The following table collects calculated maximum zone-centre phonon frequency without LO shift, minimum optical phonon frequency, volume per atom and lattice parameter c for 10 crystals of space group P3m1 that contain hydrogen. We obtain them with MACE-MPA-0 in MACE.

```
crystal        max. phonon at Γ, no LO shift (cm⁻¹)  min. optical phonon at Γ (cm⁻¹)  volume per atom (Å³)  c (Å)
KYMgH6                                      1313.48                           -700.0                10.864  3.943
KErZnH6                                     1438.57                           -635.6                10.085  4.005
KLaMgH6                                     1253.41                           -238.4                11.731  4.176
Ba4AlGa3Si4H4                               1212.35                             67.8                20.890  5.123
Ca4AlGa3Si4H4                               1206.20                             84.6                16.974  4.595
BaGaSnH                                     1122.25                             86.7                24.325  5.353
Sr4AlGa3Si4H4                               1204.17                             89.5                18.780  4.894
KLaZnH6                                     1291.27                            113.2                11.225  4.220
CaGaSnH                                     1198.12                            125.0                20.318  4.944
CaGaSiH                                     1170.86                            144.9                16.881  4.594
```

In most cases, a crystal with a higher maximum zone-centre phonon frequency without LO shift shows a lower minimum optical phonon frequency. The tendency does not hold for KLaZnH6 and Ca4AlGa3Si4H4. Although KLaZnH6 has a higher maximum zone-centre phonon frequency without LO shift (1291.27 cm⁻¹ against 1206.20 cm⁻¹), its minimum optical phonon frequency is higher than that of Ca4AlGa3Si4H4 (113.2 cm⁻¹ against 84.6 cm⁻¹).

The mean minimum optical phonon frequency is -365.2 cm⁻¹ among the 4 crystals that contain potassium, compared with 99.8 cm⁻¹ among the others. The lowest minimum optical phonon frequency belongs to KYMgH6 (-700.0 cm⁻¹), the highest minimum optical phonon frequency to CaGaSiH (144.9 cm⁻¹). The series Ca4AlGa3Si4H4 84.6 cm⁻¹, Sr4AlGa3Si4H4 89.5 cm⁻¹, Ba4AlGa3Si4H4 67.8 cm⁻¹ replaces one element by heavier members of its group, and the minimum optical phonon frequency follows no single direction.

The table lists imaginary frequencies as negative numbers. Any such value shows that the structure, as given, is not stable.